The following shear modulus and Poisson's ratio values were obtained from UPET 0.3.1 calculations with PET-MAD-S 1.6. The set comprised 11 crystals that contain aluminium.

| crystal | structure | shear modulus (GPa) | Poisson's ratio |
|---|---|---|---|
| Al4CuRh | I422 | 18.33 | 0.42 |
| Nb3Al | Fm-3m | 23.22 | 0.42 |
| Al3Ga2InSb6 | P31m | 26.93 | 0.27 |
| AlCuSeS | P-4 | 31.25 | 0.31 |
| Al3SbAs2 | P2/m | 39.29 | 0.28 |
| Y3Al2InN6 | P3m1 | 46.68 | 0.35 |
| Be2AlCuS4 | I-42m | 47.40 | 0.27 |
| V2Al | I4/mmm | 69.08 | 0.29 |
| ZrAlB4 | Pmmm | 106.48 | 0.25 |
| YAl2InN4 | P2/m | 128.39 | 0.24 |
| YSc2Al3N6 | P2/m | 138.49 | 0.19 |

In most cases, the crystals with the higher shear modulus showed the lower Poisson's ratio. The trend did not hold for Y3Al2InN6 compared with Al3Ga2InSb6. Although Y3Al2InN6 had the higher shear modulus (46.68 GPa versus 26.93 GPa), its Poisson's ratio (0.35) was higher than that of Al3Ga2InSb6 (0.27).